Calculations with r2SCAN in the unnamed code supplied the transverse speed of sound and formation energy shown for the 10 crystals of three elements in this table.

```
crystal,structure,transverse speed of sound (km/s),formation energy (eV/atom)
Mo2SiGe3,Amm2,4.41,-0.1703
Sc5GaN6,P-6m2,4.29,-1.7587
Ga2AsP,P-4m2,3.33,-0.4843
Nb6AlIr,Pm-3,3.19,-0.3837
Nb4CN3,P4/mmm,4.45,-1.0133
HgCdTe2,Cm,1.44,-0.3800
HfTi2N3,I4/mmm,4.62,-1.9135
BaPbO3,cubic perovskite,2.95,-1.8992
ZnGeN2,R3m,3.76,-0.1312
W2SiGe3,Amm2,3.82,0.0387
```

Across these crystals, knowing the transverse speed of sound says little about the formation energy. At 4.62 km/s, the transverse speed of sound of HfTi2N3 is the highest listed, whereas that of HgCdTe2, at 1.44 km/s, is the lowest.